### Calculated distance to the site's neighbours and change in volume per atom for point defects in crystals that contain phosphorus

We calculated the distance to the site's neighbours and change in volume per atom of 9 point defects in crystals that contain phosphorus with PBEsol. The runs were done in VASP 6.6.1. The table below collects the results.

| crystal | crystal structure | defect | mean distance to neighbours (Å) | change in volume (%) |
|---|---|---|---|---|
| Ca3PCl3 | Pm-3m | S-doped, cell of 28 atoms | 2.8379 | -1.3 |
| Li2Fe2AsP | P4mm | 25% Mg | 2.7551 | 1.3 |
| Al2Ga3P4N | R3m | 25% S | 2.4226 | 0.5 |
| AlGa2P3 | P3m1 | 5.56% S | 2.4226 | 0.1 |
| Al2InP3 | P3m1 | Si-doped, cell of 24 atoms | 2.3245 | -1.0 |
| Al6As5P | P3m1 | Be-doped, cell of 36 atoms | 2.2740 | -1.6 |
| AlIn2P3 | I-4m2 | Ru-doped, cell of 30 atoms | 2.2642 | -2.2 |
| Al3Ga4P3N4 | Cm | 25% C | 1.9701 | 0.7 |
| MoPO5 | P4/n | Si-doped, cell of 28 atoms | 1.6204 | 2.3 |

In this set, the change in volume per atom does not follow the distance to the site's neighbours in any clear way. For the 6 crystals that contain aluminium, the change in volume per atom averages -0.6 %. For the others, it averages 0.8 %.